## Ionisation energy and minimum direct gap of films with (010) faces

The ionisation energy and minimum direct gap of 11 films with (010) faces are shown below. They were computed with GPAW 26.7.0 at the HSE06@PBE level. Before the calculations, all structures were relaxed with LDA.

| crystal | crystal structure | film | ionisation energy (eV) | minimum direct gap (eV) |
|---|---|---|---|---|
| LiSbSe2(010) | Cm | 11.2 Å | 4.8 | 0.47 |
| Ga2Te3(010) | Cc | 14.2 Å | 5.1 | 0.95 |
| GaIn2AsP2(010) | Imm2 | 12.2 Å | 5.3 | 1.69 |
| AlIn3As4(010) | Cm | 8.4 Å | 5.4 | 1.74 |
| Al2In2As3P(010) | Cm | 8.2 Å | 5.6 | 2.16 |
| AlGa2In2As5(010) | Cm | 4.1 Å | 5.6 | 2.42 |
| Zn2CdHg2Te5(010) | Cm | 4.4 Å | 5.6 | 2.55 |
| Ga3AlN4(010) | Cm | 6.3 Å | 6.7 | 3.43 |
| NbAlO4(010) | Cmmm | 9.7 Å | 8.2 | 3.49 |
| HfSiO4(010) | Cmmm | 12.9 Å | 8.5 | 3.56 |
| MgZn2S3(010) | Cm | 11.5 Å | 6.8 | 3.90 |

HfSiO4(010) has the highest ionisation energy in the table (8.5 eV). The lowest belongs to LiSbSe2(010) (4.8 eV). The ionisation energy and the minimum direct gap tend to rise together. A higher ionisation energy usually goes with a larger minimum direct gap. The tendency does not hold for NbAlO4(010) and MgZn2S3(010). The ionisation energy of NbAlO4(010) is higher: 8.2 eV against 6.8 eV. But its minimum direct gap is smaller: 3.49 eV against 3.90 eV.